In the table, calculated values of the surface energy, mean nearest-neighbour distance and work function are given for 11 films that contain gold. The calculations were performed with the unnamed code at the PBEsol level.

```json
[
  {"crystal": "AuPd(110)", "crystal structure": "P4/mmm", "film": "8.0 Å", "surface energy (J/m²)": 1.63, "mean nearest-neighbour distance (Å)": 2.779, "work function (eV)": 5.4},
  {"crystal": "Cu3Au(111)", "crystal structure": "Cu3Au type", "film": "10.7 Å", "surface energy (J/m²)": 1.43, "mean nearest-neighbour distance (Å)": 2.584, "work function (eV)": 5.0},
  {"crystal": "CuAu3(311)", "crystal structure": "Cu3Au type", "film": "3.6 Å", "surface energy (J/m²)": 1.22, "mean nearest-neighbour distance (Å)": 2.643, "work function (eV)": 5.0},
  {"crystal": "AgAu(101)", "crystal structure": "P4/mmm", "film": "7.0 Å", "surface energy (J/m²)": 1.02, "mean nearest-neighbour distance (Å)": 2.854, "work function (eV)": 4.9},
  {"crystal": "AuPd2Te6(10-10)", "crystal structure": "P-31m", "film": "12.3 Å", "surface energy (J/m²)": 0.76, "mean nearest-neighbour distance (Å)": 2.634, "work function (eV)": 4.9},
  {"crystal": "Ag2Au7(10-10)", "crystal structure": "P-31m", "film": "8.6 Å", "surface energy (J/m²)": 1.19, "mean nearest-neighbour distance (Å)": 2.796, "work function (eV)": 4.8},
  {"crystal": "InAu3BiSb(010)", "crystal structure": "P2_1/m", "film": "6.1 Å", "surface energy (J/m²)": 0.64, "mean nearest-neighbour distance (Å)": 2.720, "work function (eV)": 4.4},
  {"crystal": "Al4CuAu(110)", "crystal structure": "Cmme", "film": "8.8 Å", "surface energy (J/m²)": 1.04, "mean nearest-neighbour distance (Å)": 2.509, "work function (eV)": 4.4},
  {"crystal": "CuAu2Sn3(10-10)", "crystal structure": "P-3m1", "film": "7.4 Å", "surface energy (J/m²)": 0.81, "mean nearest-neighbour distance (Å)": 2.663, "work function (eV)": 4.3},
  {"crystal": "InAuSn(11-20)", "crystal structure": "R-3m", "film": "4.7 Å", "surface energy (J/m²)": 0.64, "mean nearest-neighbour distance (Å)": 2.803, "work function (eV)": 4.2},
  {"crystal": "CuAuSn8(010)", "crystal structure": "C222", "film": "17.4 Å", "surface energy (J/m²)": 0.45, "mean nearest-neighbour distance (Å)": 2.743, "work function (eV)": 4.1}
]
```

The work function and the surface energy are found to rise together in most cases. Not every pair fits. For AuPd2Te6(10-10) the work function is 4.9 eV and the surface energy is 0.76 J/m². For Al4CuAu(110) they are 4.4 eV and 1.04 J/m². The surface energy of AuPd2Te6(10-10) is lower, although its work function is larger. Among the crystals listed, the surface energy is highest for AuPd(110), at 1.63 J/m², and lowest for CuAuSn8(010), at 0.45 J/m².